The following data cover 14 films that contain oxygen. For each, the table gives the band gap and electron affinity, calculated with LDA in Quantum ESPRESSO 7.5. Before these calculations, the structures had been relaxed with another method, r2SCAN.

| crystal | crystal structure | film | band gap (eV) | electron affinity (eV) |
|---|---|---|---|---|
| V2O5(100) | Pmmn | 7.1 Å | 1.97 | 6.00 |
| SiGeO4(001) | P-42_1m | 11.2 Å | 1.05 | 5.62 |
| SnO2(001) | Fd-3m | 8.9 Å | 1.12 | 5.55 |
| MgZn2O3(010) | Imm2 | 19.4 Å | 1.54 | 4.93 |
| SiO2(0001) | P3_221 | 9.1 Å | 3.70 | 4.93 |
| GeSe2O6(010) | P2_1/c | 7.0 Å | 3.35 | 4.40 |
| PbHBrO(100) | Pnma | 10.9 Å | 2.68 | 4.14 |
| MgO(10-10) | wurtzite | 11.4 Å | 2.89 | 2.85 |
| Y2O3(0001) | P-3m1 | 11.6 Å | 4.06 | 2.62 |
| LiScO2(001) | P4_12_12 | 9.9 Å | 3.43 | 1.92 |
| CaSO4(001) | Cmcm | 10.5 Å | 5.49 | 1.89 |
| KClO3(010) | P2_1/m | 16.8 Å | 5.11 | 1.86 |
| ScOF(010) | P2_1/c | 5.1 Å | 2.70 | 1.49 |
| CsClO3(11-20) | R3m | 12.7 Å | 5.24 | 1.36 |

Broadly, the band gap moves against the electron affinity: a larger electron affinity mostly goes with a smaller band gap. One exception is SiO2(0001). Its electron affinity is larger than that of ScOF(010) (4.93 eV against 1.49 eV), yet its band gap is larger (3.70 eV against 2.70 eV). Comparing V2O5(100) with SnO2(001) gives one more exception: V2O5(100) has a larger electron affinity, 6.00 eV against 5.55 eV, yet a larger band gap, 1.97 eV against 1.12 eV. The electron affinity hardly differs between LiScO2(001) and CaSO4(001), at 1.92 eV and 1.89 eV. Their band gaps, 3.43 eV and 5.49 eV, differ clearly.